Here you will find 6 point defects in crystals that contain phosphorus together with their maximum shift of a host atom, outward shift of the neighbours and defect formation energy. Every value comes from a PBEsol+D3(BJ) calculation run in GPAW.

```
crystal     crystal structure                                                      defect  max. shift of a host atom (Å)  mean outward shift of neighbours (Å)  defect formation energy (eV)
GaP               zinc blende                          Ga-on-P antisite, cell of 32 atoms                            0.1                                   0.1                           3.4
Ga5InAs4P2                 Pm                  As vacancy (site 1 of 4), cell of 23 atoms                            0.8                                  -0.2                           2.6
Ga5BP6                   P3m1            B-on-Ga antisite (site 2 of 5), cell of 36 atoms                            0.3                                  -0.3                           0.5
Ga2AsP                    R3m                         Ga-on-As antisite, cell of 28 atoms                            0.1                                   0.0                           2.2
Ga6As5P                  P3m1                  As vacancy (site 3 of 5), cell of 35 atoms                            0.6                                  -0.4                           3.0
Al3BAs2P2                P3m1  Al-on-As antisite (next to 1 Al and 3 B), cell of 32 atoms                            0.1                                   0.1                           2.0
```

The defect formation energy spans from 0.5 eV for the B-on-Ga antisite in Ga5BP6 up to 3.4 eV for the Ga-on-P antisite in GaP. We see no clear connection between defect formation energy and maximum shift of a host atom across these crystals.